## Median optical transition energy and onset of strong absorption computed for crystals of three elements

For 6 crystals of three elements we calculated the median optical transition energy and onset of strong absorption with MGGAC, using VASP, and the results are collected in the table below. We took structures that had already been relaxed with HSE06. Unlike the other columns, the mean atomic mass comes straight from the chemical formula and was not calculated.

| crystal | structure | median optical transition energy (eV) | onset of absorption above 10 per μm (eV) | mean atomic mass (u) |
|---|---|---|---|---|
| Li3TaO4 | I-43m | 10.27 | 5.877 | 33.2 |
| Si5SnN8 | Pm | 10.65 | 5.374 | 26.5 |
| Li3NbO4 | I-43m | 9.46 | 5.183 | 22.2 |
| B2AsP | P-4m2 | 6.73 | 4.176 | 31.9 |
| Li3BiO4 | I-43m | 8.53 | 2.921 | 36.7 |
| ZnSnP2 | I-42d | 4.97 | 2.796 | 61.5 |

The median optical transition energy tends to follow the onset of strong absorption, being higher for most crystals whose onset of strong absorption is higher. A counterexample is Li3TaO4, whose onset of strong absorption (5.877 eV) is higher than that of Si5SnN8 (5.374 eV) but whose median optical transition energy (10.27 eV) is lower than the value for Si5SnN8 (10.65 eV).